### Effective electron mass and effective hole mass across single layers

Calculations with WC in SIESTA 5.4.2 supplied the effective electron mass and effective hole mass shown for the 10 single layers in this table.

| crystal | electron mass (mₑ) | hole mass (mₑ) |
|---|---|---|
| Mo2TeS3 | 0.618 | 3.734 |
| W2TeS3 | 0.470 | 2.929 |
| PdSeO3 | 1.741 | 2.268 |
| ZnCl2 | 0.629 | 1.138 |
| MnCl2 | 1.301 | 1.053 |
| PbSeO3 | 0.494 | 0.840 |
| ZrSn3S8 | 0.339 | 0.349 |
| HfSn3S8 | 0.313 | 0.344 |
| TiSn3S8 | 0.387 | 0.309 |
| Sb2Te2Se | 0.098 | 0.227 |

As a rule, though with exceptions, a crystal whose effective electron mass is larger also has a larger effective hole mass. Among the crystals that break the pattern are MnCl2 and W2TeS3, where a larger effective electron mass for MnCl2 (1.301 mₑ against 0.470 mₑ) goes with a smaller effective hole mass (1.053 mₑ against 2.929 mₑ). A similar exception holds for PdSeO3 compared with Mo2TeS3: with 1.741 mₑ against 0.618 mₑ, PdSeO3 has the larger effective electron mass, but its effective hole mass is smaller, at 2.268 mₑ as opposed to 3.734 mₑ for Mo2TeS3. A near match in effective electron mass (0.618 mₑ for Mo2TeS3, 0.629 mₑ for ZnCl2) does not carry over to the effective hole mass, which is 3.734 mₑ for Mo2TeS3 and 1.138 mₑ for ZnCl2.